**A look at densities of states near the Fermi level in crystals that contain sulfur**

Calculations with vdW-DF-C09, run in SIESTA, supplied the densities of states near the Fermi level of the 15 crystals that contain sulfur collected in the table below. Before these calculations, the crystal structures had been relaxed with a different method, PBE+D3(BJ). Unlike the other columns, the mean atomic mass needs no calculation of this kind, since it comes straight from the formula.

```
crystal            mean atomic mass (u)  DOS within 0.2 eV of the Fermi level (states/eV per atom)
NbWMoS6 (Cm)                       62.8                                                       0.34
NaS2 (CdI2 type)                   29.0                                                       0.79
V2Se3S (P3m1)                      61.8                                                       0.57
Ta2PdSe4S2 (C2/m)                  94.3                                                       0.19
ReWTeS3 (P3m1)                     99.0                                                       0.45
ZnSiCS (R3m)                       34.4                                                       0.22
NbMoSe2S2 (P3m1)                   68.5                                                       0.48
NbTeS (R3m)                        84.2                                                       0.82
TaWSeS3 (P3m1)                     90.0                                                       0.40
NbMoS4 (Cm)                        52.8                                                       0.49
WS3 (ReO3 type)                    70.0                                                       0.63
NbReTeS3 (P3m1)                    83.8                                                       0.95
NbWS4 (Cm)                         67.5                                                       0.46
TaReSe2S2 (P3m1)                   98.2                                                       0.73
VFeTe2S2 (Cm)                      71.0                                                       0.52
```

- Of all the crystals listed, NbReTeS3 has the highest density of states near the Fermi level, namely 0.95 states/eV per atom, and Ta2PdSe4S2 the lowest, namely 0.19 states/eV per atom.
- Comparing the density of states near the Fermi level with the mean atomic mass reveals no obvious pattern among these crystals.
- Among the 3 entries that contain rhenium, the mean density of states near the Fermi level is 0.71 states/eV per atom, while for the others it is 0.49 states/eV per atom.